Calculated volume per atom, formation energy and density of crystals that contain indium

We computed the volume per atom, formation energy and density of 9 crystals that contain indium with PET-OMat-S in UPET. The values are listed below. No calculation is needed for the mean atomic mass, which follows from the formula.

```
crystal,volume per atom (Å³),formation energy (eV/atom),density (g/cm³),mean atomic mass (u)
Al3InN4 (P4/mmm),9.8,-0.7112,5.34,31
Sc3Al3Ga3In2BN12 (P3),12.2,-0.8797,4.73,35
GaIn2BN4 (P3m1),12.5,0.0398,6.10,46
Sc3GaIn4N8 (P3m1),15.0,-0.6644,5.38,48
Al2In6AsN7 (Cm),15.9,-0.1541,5.96,57
Al5Ga2InAs2P6 (P1),22.2,-0.4842,3.40,45
LaGa4In2 (Cmm2),23.3,-0.2873,6.60,92
InGeSbSe4 (I-4m2),26.4,-0.2275,5.63,89
In5SbAs4 (I-4m2),31.0,-0.1998,5.33,100
```

Among the crystals in the table, In5SbAs4 has the largest volume per atom (31.0 Å³) and Al3InN4 has the smallest volume per atom (9.8 Å³). Looking down the table, one sees that the mean atomic mass mostly follows the volume per atom: crystals with a larger volume per atom usually have a higher mean atomic mass. The trend does not hold for Al5Ga2InAs2P6 and Sc3GaIn4N8. Although Al5Ga2InAs2P6 has the larger volume per atom of the two (22.2 Å³ against 15.0 Å³), its mean atomic mass is lower than that of Sc3GaIn4N8 (45 u against 48 u). For the 5 crystals that contain nitrogen, the mean volume per atom comes to 13.1 Å³. The other crystals give a mean of 25.7 Å³. It should be kept in mind that such calculations cannot tell whether every one of these crystals can actually be made. Some are known only on paper.